The maximum atomic spin moment and mean nearest-neighbour distance of films with (110) faces from calculation

Table 1 lists the maximum atomic spin moment and mean nearest-neighbour distance of 6 films with (110) faces. I calculated all values with LDA in SIESTA.

```
crystal         crystal structure                     film  max. spin moment of an atom (μB)  mean nearest-neighbour distance (Å)
Ga6Co4Cu5(110)                  –  10 Å, Co at the surface                             1.449                               2.3164
CoNi(110)                  P4/mmm                    3.4 Å                             1.749                               2.2998
FeNi(110)                  P4/mmm                    7.0 Å                             2.851                               2.3927
Al5Fe2Ni7(110)                  –  14 Å, Fe at the surface                             2.928                               2.4054
FeCu3(110)                      –  10 Å, Fe at the surface                             2.949                               2.4352
MnZn2Ni3(110)                   –  12 Å, Mn at the surface                             3.827                               2.4080
```

I observe a general tendency for the maximum atomic spin moment to be larger in crystals whose mean nearest-neighbour distance is larger, with some exceptions. The trend breaks down for Ga6Co4Cu5(110) relative to CoNi(110). Its mean nearest-neighbour distance is larger, at 2.3164 Å against 2.2998 Å, but its maximum atomic spin moment is smaller, at 1.449 μB against 1.749 μB.